The table below lists the maximum shift of a host atom, defect formation energy and outward shift of the neighbours of 7 point defects in crystals that contain cobalt, which we calculate with PET-OMat-S in UPET 0.3.1.

| crystal | crystal structure | defect | max. shift of a host atom (Å) | defect formation energy (eV) | mean outward shift of neighbours (Å) |
|---|---|---|---|---|---|
| CoSb3 | Im-3 | Sb vacancy, cell of 31 atoms | 0.308 | 2.286 | 0.123 |
| CoSbS | P2_13 | Sb-on-S antisite, cell of 24 atoms | 0.139 | 1.741 | 0.126 |
| Co2Ir | Immm | Co vacancy, +4.5% biaxial strain in the (010) plane, cell of 23 atoms | 0.183 | 1.541 | -0.024 |
| Co7RuSi8 | R3 | Co vacancy (site 2 of 3), cell of 31 atoms | 0.110 | 1.515 | -0.039 |
| KIn9Co2 | P6/mmm | In vacancy (10-fold site), cell of 23 atoms | 0.192 | 0.868 | -0.039 |
| CoNiCu4 | R-3m | Co-on-Ni antisite, cell of 24 atoms | 0.004 | 0.663 | 0.004 |
| Co2NiSi6 | Immm | Co-on-Ni antisite, cell of 36 atoms | 0.026 | -0.079 | -0.024 |

Of all crystals in the table, the Sb vacancy in CoSb3 has the highest defect formation energy (2.286 eV) and the Co-on-Ni antisite in Co2NiSi6 the lowest (-0.079 eV). The table shows a tendency for maximum shift of a host atom and defect formation energy to rise together. Compare the In vacancy in KIn9Co2 with the Sb-on-S antisite in CoSbS: the In vacancy in KIn9Co2 has the larger maximum shift of a host atom, 0.192 Å against 0.139 Å, while its defect formation energy of 0.868 eV is lower than the 1.741 eV of the Sb-on-S antisite in CoSbS. The defect energies assume neutral defects and atoms exchanged with the pure elements.